Calculated Young's modulus and bulk modulus of crystals that contain lead

The following table summarizes the Young's modulus and bulk modulus of 18 crystals that contain lead, as calculated with VASP at the PBEsol level.

| crystal | structure | Young's modulus (GPa) | bulk modulus (GPa) |
|---|---|---|---|
| BaTaAlPbO6 | F-43m | 257 | 182 |
| Nb4Co4Sn3Pb | P-43m | 207 | 170 |
| Ti4Pt4SnPb3 | P-43m | 133 | 140 |
| Sc3PbS4 | Pm-3m | 121 | 90 |
| SrPbO3 | Imma | 120 | 117 |
| SnPb3S4 | Cmmm | 83 | 60 |
| Pb4TeSe2S | I4/mmm | 73 | 52 |
| SnPb3Te4 | Cmmm | 70 | 45 |
| Mg2SiPbP4 | I-4 | 70 | 63 |
| Hg3PbS4 | Pm-3m | 70 | 74 |
| Ba2CaPbO | P4/mmm | 68 | 43 |
| Cd3PbTe4 | Pm-3m | 62 | 53 |
| PbHCl | P4/nmm | 58 | 48 |
| PbGeO3 | C2/m | 52 | 78 |
| BaPbTe2 | P4/mmm | 46 | 37 |
| PbTe | WC type | 32 | 39 |
| PbBr2 | fluorite | 28 | 37 |
| CsPbI3 | P4/mbm | 17 | 17 |

The bulk modulus ranges from 17 GPa for CsPbI3 to 182 GPa for BaTaAlPbO6. Crystals with a higher bulk modulus tend to have a higher Young's modulus as well. Contrary to this tendency, PbGeO3 has a higher bulk modulus than Pb4TeSe2S (78 GPa against 52 GPa), while its Young's modulus is lower (52 GPa against 73 GPa).